Defect formation energy, maximum gap near the Fermi level and outward shift of the neighbours of selenium vacancies in crystals that contain selenium

This table holds defect formation energy, maximum gap near the Fermi level and outward shift of the neighbours for 9 selenium vacancies in crystals that contain selenium, all calculated in VASP at the r2SCAN+D3(BJ) level.

| crystal | crystal structure | defect | defect formation energy (eV) | max. gap near the Fermi level (eV) | mean outward shift of neighbours (Å) |
|---|---|---|---|---|---|
| In4Se3S | P3m1 | Se vacancy (site 3 of 3), cell of 31 atoms | 2.630 | 0.627 | -0.2 |
| SiSe2 | P2_1/c | Se vacancy (site 4 of 4), cell of 23 atoms | 1.266 | 2.430 | 0.0 |
| W2SeS3 | P-3m1 | Se vacancy, cell of 35 atoms | 2.773 | 0.419 | -0.1 |
| InSe | R3m | Se vacancy (site 1 of 2), cell of 27 atoms | 2.616 | 0.860 | -0.3 |
| GaInSe2 | P3m1 | Se vacancy (site 1 of 6), cell of 35 atoms | 3.537 | 0.453 | -0.3 |
| W2Se3S | P3m1 | Se vacancy (site 1 of 3), cell of 23 atoms | 3.140 | 0.678 | -0.1 |
| SnSe2 | CdI2 type | Se vacancy, cell of 26 atoms | 2.044 | 0.591 | 0.2 |
| PtSn3Se8 | P2/m | Se vacancy (site 3 of 4), cell of 23 atoms | 1.700 | 0.596 | 0.0 |
| As2Se3 | C2/m | Se vacancy (site 2 of 3), cell of 29 atoms | 0.872 | 0.662 | 0.1 |

- The 3 crystals that contain indium have a mean outward shift of the neighbours of -0.3 Å. The others average 0.0 Å.
- As a rule, the defect formation energy is lower in crystals whose outward shift of the neighbours is larger.
- The Se vacancy in W2Se3S and the Se vacancy in InSe go against this tendency. The Se vacancy in W2Se3S has the larger outward shift of the neighbours (-0.1 Å against -0.3 Å), yet its defect formation energy is higher: 3.140 eV against 2.616 eV.
- Comparing the Se vacancy in SnSe2 with the Se vacancy in SiSe2 gives a further exception. With 0.2 Å, the outward shift of the neighbours of the Se vacancy in SnSe2 is larger than the 0.0 Å of the Se vacancy in SiSe2, but the defect formation energy of the Se vacancy in SnSe2 is higher: 2.044 eV versus 1.266 eV.

Defects are neutral, and the pure elements serve as the source and sink for exchanged atoms.